# Crystals of three elements, calculated density of states near the Fermi level and volume per atom

Calculated with AM05 in SIESTA 5.4.2: density of states near the Fermi level and volume per atom for 10 crystals of three elements. The mean atomic mass column comes from the formula, not from the calculations.

```
crystal   structure  mean atomic mass (u)  DOS within 0.2 eV of the Fermi level (states/eV per atom)  volume per atom (Å³)
CdCu3O4        P3m1                    46                                                      1.000                  12.3
VMnP2        Pmn2_1                    42                                                      0.751                  12.0
VSiGe          Fdd2                    51                                                      0.605                  13.3
W4CS          I-4m2                   130                                                      0.589                  13.7
CaPd2Ge2     I4/mmm                    80                                                      0.508                  18.6
WMoN2      P6_3/mmc                    77                                                      0.342                   9.9
SrAg2Ge2     I4/mmm                    90                                                      0.299                  21.2
ZnCd3Te4       Cmmm                   114                                                      0.299                  26.0
LaPd2P2      I4/mmm                    83                                                      0.296                  17.2
LaAl3Cu        I4mm                    57                                                      0.274                  19.2
```

Volume per atom spans from 9.9 Å³ for WMoN2 to 26.0 Å³ for ZnCd3Te4. Volume per atom tends to be smaller where density of states near the Fermi level is higher. One exception: the density of states near the Fermi level of VSiGe is higher than that of WMoN2, 0.605 states/eV per atom against 0.342 states/eV per atom, yet its volume per atom, 13.3 Å³, is larger than 9.9 Å³. For ZnCd3Te4 and LaPd2P2, density of states near the Fermi level nearly matches (0.299 states/eV per atom vs 0.296 states/eV per atom), but volume per atom does not (26.0 Å³ vs 17.2 Å³).